This table holds distance to the site's neighbours and change in volume per atom of 11 point defects in crystals that contain selenium, each computed with MACE-MPA-0 using MACE.

| crystal | crystal structure | defect | mean distance to neighbours (Å) | change in volume (%) |
|---|---|---|---|---|
| Cd5TeSe4 | I-4m2 | 25% Bi | 2.94 | 4.861 |
| YHSe | P-6m2 | Bi-doped, cell of 24 atoms | 3.06 | 2.891 |
| Zn4SeS3 | Pm | 25% Ga | 2.49 | 2.737 |
| Zn2SeS | P3m1 | 25% I, +1% biaxial strain in the (0001) plane | 2.77 | 2.423 |
| Sb2As2Te5Se | Cm | I-doped, cell of 30 atoms | 3.25 | 1.873 |
| InMo3Se3 | P6_3/m | 8.33% Cl | 2.67 | 1.643 |
| PdSe2 | Pa-3 | Te-doped, cell of 24 atoms | 2.66 | 1.535 |
| Zn3Al2Se6 | R3 | 16.7% In | 2.64 | 1.274 |
| Co3Cu3Se2S4 | P3m1 | Zn-doped, cell of 36 atoms | 2.43 | 0.921 |
| Ga2TeSe2 | I4_1md | Ge-doped, cell of 40 atoms | 2.50 | −0.437 |
| Cu2ZnSnSe4 | I-42m | Ni-doped, cell of 32 atoms | 2.36 | −0.751 |

I-doped Sb2As2Te5Se has the largest distance to the site's neighbours (3.25 Å), Ni-doped Cu2ZnSnSe4 the smallest (2.36 Å). Crystals with a larger change in volume per atom mostly have a larger distance to the site's neighbours. Zn4SeS3 with 25% Ga and InMo3Se3 with 8.33% Cl run against this: Zn4SeS3 with 25% Ga has the larger change in volume per atom (2.737 % against 1.643 %), yet its distance to the site's neighbours is smaller, 2.49 Å against 2.67 Å. The 3 crystals that contain tellurium have a mean distance to the site's neighbours of 2.90 Å. The others average 2.64 Å.